The table below gives the density and mean nearest-neighbour distance of 10 crystals of space group Cmmm that contain oxygen. All values were obtained from PET-OMat-S calculations carried out in UPET 0.3.1.

\begin{tabular}{lrr}
\hline
crystal & density (g/cm³) & mean nearest-neighbour distance (Å) \\
\hline
Ba4CaZr5O15 & 5.701 & 2.2696 \\
BiSbTe2O2 & 7.049 & 2.4701 \\
SnSiO4 & 5.710 & 1.8534 \\
La4NiCuO8 & 6.546 & 2.2154 \\
TaBiO4 & 8.635 & 2.0565 \\
BaCa2Ti3O9 & 4.581 & 2.1086 \\
MnRuO4 & 5.740 & 1.9195 \\
TaSO & 8.143 & 2.1948 \\
ZrHf2SiO8 & 7.259 & 1.9368 \\
KTaO3 & 6.459 & 2.1517 \\
\hline
\end{tabular}

No clear relationship between the density and the mean nearest-neighbour distance is apparent in this table.